Elastic constant C11, transverse speed of sound and shear modulus of crystals that contain aluminium

All of the numbers in the following table come from calculations with PET-OMat-S, run in UPET. They give the elastic constant C11, transverse speed of sound and shear modulus of 9 crystals that contain aluminium.

```
crystal              C11 (GPa)  transverse speed of sound (km/s)  shear modulus (GPa)
Al2GaN3 (I4/mmm)        533.42                              5.74               170.63
La2AlGaO6 (P4/mmm)      312.11                              4.03               109.79
Hf4Al2CN (P-3m1)        264.11                              3.05                94.49
Al3CoNiRu (P3m1)        317.67                              3.62                87.64
AlGaIn3N5 (R3m)         234.74                              3.33                66.72
Ti2AlFeO6 (R-3)         249.62                              3.41                49.55
YAl2SiGe (P-3m1)        119.55                              3.21                40.43
ZnAlSbS (R3m)            84.02                              2.56                26.41
Al6CoAg4Pt (P4/mmm)     129.37                              1.64                20.20
```

As a rule of thumb for this table, a higher shear modulus mostly comes with a higher elastic constant C11, even if not every pair of crystals follows it. We should not expect the rule to hold for every pair. For La2AlGaO6 and Al3CoNiRu, the shear modulus values are 109.79 GPa and 87.64 GPa, so La2AlGaO6 has the higher one, but the elastic constant C11 values are 312.11 GPa and 317.67 GPa, and the elastic constant C11 of La2AlGaO6 is lower. The mean elastic constant C11 is 360.09 GPa for the 3 crystals that contain gallium and 194.06 GPa for the crystals that remain. Reading down the column, we find that the elastic constant C11 is highest for Al2GaN3, at 533.42 GPa, and lowest for ZnAlSbS, at 84.02 GPa. Keep in mind that this kind of calculation does not show whether all of these crystals can be made. Some of them are known only from theory.